## The minimum direct gap, density and volume per atom of crystals that contain sulfur

For this report I calculated the minimum direct gap, density and volume per atom of 13 crystals that contain sulfur with SCAN, using VASP, and the results are collected in the table. I added the mean atomic mass for comparison. It is taken from the formula and is not an output of the calculations.

| crystal | structure | mean atomic mass (u) | minimum direct gap (eV) | density (g/cm³) | volume per atom (Å³) |
|---|---|---|---|---|---|
| Pb2TeS | P3m1 | 144 | 1.126 | 7.59 | 31.395 |
| Pb5Se4S | R3m | 138 | 1.355 | 6.30 | 36.492 |
| HfPbS3 | cubic perovskite | 96 | 1.077 | 6.72 | 23.804 |
| Cd3Se2S | P3m1 | 88 | 0.989 | 5.32 | 27.437 |
| Y2CdS4 | spinel | 60 | 1.546 | 3.93 | 25.271 |
| GeS | R3m | 52 | 0.535 | 4.26 | 20.386 |
| ZnS | wurtzite | 49 | 2.780 | 4.18 | 19.374 |
| Ca3SeS2 | P-6m2 | 44 | 3.001 | 2.99 | 24.372 |
| Al2CdS4 | spinel | 42 | 3.017 | 3.61 | 19.371 |
| Sr2SeSO6 | Pm | 38 | 4.279 | 4.34 | 14.628 |
| Mg3SeS2 | P-6m2 | 36 | 2.946 | 3.21 | 18.649 |
| MgS | rock salt | 28 | 4.710 | 2.69 | 17.423 |
| CaSO4 | F-43m | 23 | 5.665 | 1.49 | 25.311 |

The mean atomic mass and the minimum direct gap mostly move in opposite directions: when the mean atomic mass is higher, the minimum direct gap is usually smaller. I noticed at least one case that does not fit. With 138 u, the mean atomic mass of Pb5Se4S is higher than the 52 u of GeS, but the minimum direct gap of Pb5Se4S is larger, at 1.355 eV against 0.535 eV. Averaged over the 3 crystals that contain lead, the minimum direct gap is 1.186 eV. For the remaining crystals the average is 2.947 eV.